Calculations with LDA in Quantum ESPRESSO gave the effective electron mass, formation energy and band gap of 15 crystals that contain arsenic. The table below shows the results.

```
crystal           structure  electron mass (mₑ)  formation energy (eV/atom)  band gap (eV)
Al2InSb2As            I-4m2               0.043                     -0.1881            0.3
Ga2In3As2P3            Imm2               0.034                     -0.2479            0.3
AlIn4As2P3              R3m               0.037                     -0.2492            0.4
GaIn2AsP2              Imm2               0.038                     -0.2559            0.5
ScNiAs         half-Heusler               1.020                     -1.0778            0.5
AlIn7As2P6               Pm               0.046                     -0.2462            0.5
Al2InAsP2              P3m1               0.339                     -0.4079            0.6
AlIn2As2P                Cm               0.051                     -0.3020            0.6
Al2Ga2InAs5            Imm2               0.050                     -0.3404            0.7
Cs8Mg4Sb3AsI4            P1               0.205                     -0.9399            1.0
Al3Ga2As5               R3m               0.070                     -0.4055            1.0
Y2AsN                  P3m1               0.306                     -1.2204            1.1
Al4AsP3               P-43m               0.291                     -0.5656            1.1
Ga4AsP3                Amm2               0.332                     -0.3800            1.2
AlAs            zinc blende               0.308                     -0.4690            1.3
```

Of the crystals in the table, ScNiAs has the largest effective electron mass, at 1.020 mₑ. Ga2In3As2P3 has the smallest, at 0.034 mₑ. Most crystals with a higher formation energy show a smaller effective electron mass. Ga4AsP3 goes against this tendency when set beside Cs8Mg4Sb3AsI4. Its formation energy is higher (-0.3800 eV/atom against -0.9399 eV/atom). Its effective electron mass is larger (0.332 mₑ against 0.205 mₑ).